Below you will find 8 crystals that contain magnesium. Their formation energy, band gap and mean nearest-neighbour distance were calculated with vdW-DF2, and SIESTA was the program used.

```
crystal        structure  formation energy (eV/atom)  band gap (eV)  mean nearest-neighbour distance (Å)
Mg2Si       antifluorite                      −0.166            0.2                               2.7895
MgCN2               R-3m                      −0.918            3.6                               1.5052
MgZn3Se2S2          P3m1                      −1.132            1.2                               2.4744
Mg3Zn5O8              Cm                      −2.231            1.8                               1.9965
Mg3Zn5O8              Pm                      −2.232            1.6                               1.9990
Mg3Zn5O8              C2                      −2.233            1.8                               1.9977
Mg2Zn3O5             R3m                      −2.413            1.5                               2.0247
MgO          zinc blende                      −3.036            3.5                               2.0202
```

One trend stands out: when the mean nearest-neighbour distance is larger, the band gap is in most cases smaller. Not every pair follows it. Compare MgO and Mg3Zn5O8 (Cm): the mean nearest-neighbour distance of MgO is 2.0202 Å, that of Mg3Zn5O8 (Cm) is 1.9965 Å, but for the band gap we find 3.5 eV for MgO and 1.8 eV for Mg3Zn5O8 (Cm), so the band gap of MgO is larger. Looking down the column, Mg2Si has the largest mean nearest-neighbour distance in the table (2.7895 Å), while MgCN2 has the smallest (1.5052 Å). Look at Mg3Zn5O8 (C2) next to MgO. Both have about the same mean nearest-neighbour distance (1.9977 Å against 2.0202 Å), but the band gap is 1.8 eV for Mg3Zn5O8 (C2) and 3.5 eV for MgO.